Calculated values of heat capacity at 300 K and transverse speed of sound are tabulated for 11 crystals that contain nickel. The method is PET-OMAD-S and the program UPET 0.3.1.

| crystal | isobaric heat capacity at 300 K (J/(K·mol of atoms)) | transverse speed of sound (km/s) |
|---|---|---|
| YNi2B2C (I4/mmm) | 18.93 | 3.7 |
| MgNi3B (Pm-3m) | 21.18 | 3.1 |
| TaNi3 (I4/mmm) | 23.66 | 2.9 |
| YNiSb (half-Heusler) | 24.15 | 2.8 |
| NiIrSi4 (P4/mmm) | 21.87 | 2.7 |
| Hf3TiNi4Sn4 (P-43m) | 23.80 | 2.6 |
| Ni3Se2 (R32) | 23.57 | 2.6 |
| LuNiSb (half-Heusler) | 24.39 | 2.3 |
| Ni3Pb (Cu3Au type) | 24.33 | 2.2 |
| LuNi2 (cubic Laves) | 24.18 | 2.2 |
| NiCu2Hg (P4/mmm) | 24.65 | 2.0 |

Of all the entries, NiCu2Hg has the highest heat capacity at 300 K, at 24.65 J/(K·mol of atoms). The lowest is that of YNi2B2C, at 18.93 J/(K·mol of atoms). There is a general tendency for the transverse speed of sound to decrease as the heat capacity at 300 K increases. Compare YNiSb with Ni3Se2: the heat capacity at 300 K is 24.15 J/(K·mol of atoms) and 23.57 J/(K·mol of atoms) respectively, so YNiSb has the higher heat capacity at 300 K, yet its transverse speed of sound is higher (2.8 km/s against 2.6 km/s).